## Computed electron affinity, band gap and ionisation energy of films with (11-20) faces

The table below lists electron affinity, band gap and ionisation energy for 18 films with (11-20) faces, all calculated with HSE06@PBE in GPAW. Before these calculations, the crystal structures were relaxed with a different method, PBE.

| crystal | crystal structure | film | electron affinity (eV) | band gap (eV) | ionisation energy (eV) |
|---|---|---|---|---|---|
| CsRbF2(11-20) | R-3m | 6.3 Å | 0.894 | 5.807 | 6.700 |
| MgO(11-20) | P6_3/mmc | 3.5 Å | 2.265 | 4.545 | 6.809 |
| Y2SO2(11-20) | P-3m1 | 7.6 Å | 1.609 | 3.725 | 5.334 |
| MgZn3O4(11-20) | P3m1 | 4.9 Å | 3.766 | 3.570 | 7.336 |
| Zn2TeSe(11-20) | P3m1 | 4.2 Å | 2.908 | 3.505 | 6.413 |
| CaCN2(11-20) | R-3m | 5.6 Å | 1.418 | 3.505 | 4.922 |
| SnPbO2(11-20) | R3m | 3.8 Å | 2.251 | 2.968 | 5.219 |
| GaAl3N4(11-20) | P3m1 | 4.7 Å | 3.323 | 2.947 | 6.270 |
| CdTe(11-20) | wurtzite | 4.7 Å | 3.165 | 2.875 | 6.040 |
| GaP(11-20) | wurtzite | 3.9 Å | 3.525 | 2.750 | 6.275 |
| AlBPN(11-20) | P3m1 | 6.3 Å | 3.034 | 2.717 | 5.751 |
| Zn2CdSe3(11-20) | P3m1 | 6.2 Å | 3.796 | 2.560 | 6.355 |
| ZnSiN2(11-20) | R3m | 7.6 Å | 4.021 | 2.483 | 6.504 |
| Al3B3SbN5(11-20) | – | 9 Å, Sb at the surface | 3.454 | 1.903 | 5.358 |
| SnPbSeS(11-20) | R3m | 8.5 Å | 3.397 | 1.483 | 4.880 |
| GeSn2Te2Se(11-20) | P3m1 | 4.3 Å | 3.697 | 1.337 | 5.034 |
| K2Pb2SbP(11-20) | P3m1 | 6.7 Å | 2.922 | 0.777 | 3.700 |
| BiSb(11-20) | R3m | 9.0 Å | 4.197 | 0.278 | 4.474 |

As a rule, crystals with a larger band gap here have a smaller electron affinity, though not every pair follows it. The tendency does not hold for MgZn3O4(11-20) and K2Pb2SbP(11-20). The band gap is 3.570 eV for MgZn3O4(11-20) and 0.777 eV for K2Pb2SbP(11-20), while the electron affinity is 3.766 eV and 2.922 eV respectively, so the electron affinity of MgZn3O4(11-20) is larger. Among the crystals that contain zinc, 4 in number, the mean electron affinity is 3.623 eV. For the other crystals it is 2.796 eV. Compare MgZn3O4(11-20) and CaCN2(11-20): almost equal in band gap (3.570 eV against 3.505 eV), but well apart in electron affinity (3.766 eV against 1.418 eV). At one end of the electron affinity range we find BiSb(11-20) with 4.197 eV, and at the other end CsRbF2(11-20) with 0.894 eV.